Using SevenNet and SevenNet-0, we determined the density, mean nearest-neighbour distance, bulk modulus and formation energy of 8 crystals of space group Fmm2. The table summarizes these results.

| crystal | density (g/cm³) | mean nearest-neighbour distance (Å) | bulk modulus (GPa) | formation energy (eV/atom) |
|---|---|---|---|---|
| Cd3Br3ClF2 | 3.9 | 2.43 | 25.16 | −1.29 |
| NiIr3Si2Ge2 | 12.2 | 2.47 | 185.64 | −0.44 |
| Ti3Co2Mo | 6.8 | 2.51 | 162.50 | −0.39 |
| TiTaNbAl9 | 4.9 | 2.70 | 119.06 | −0.38 |
| ZnAg2GeSe2S2 | 5.0 | 2.40 | 48.63 | −0.35 |
| Zr5HfAgAu2 | 9.9 | 3.01 | 113.35 | −0.32 |
| V5W3Ge | 11.3 | 2.55 | 215.50 | −0.17 |
| FeCu2SiTe4 | 5.6 | 2.59 | 49.32 | −0.06 |

Among these crystals, the bulk modulus was highest for V5W3Ge, with 215.50 GPa, and lowest for Cd3Br3ClF2, with 25.16 GPa. Crystals with a higher density mostly showed a higher bulk modulus as well. The tendency did not hold for FeCu2SiTe4 compared with TiTaNbAl9: with a higher density (5.6 g/cm³ against 4.9 g/cm³), FeCu2SiTe4 had a lower bulk modulus, 49.32 GPa against 119.06 GPa.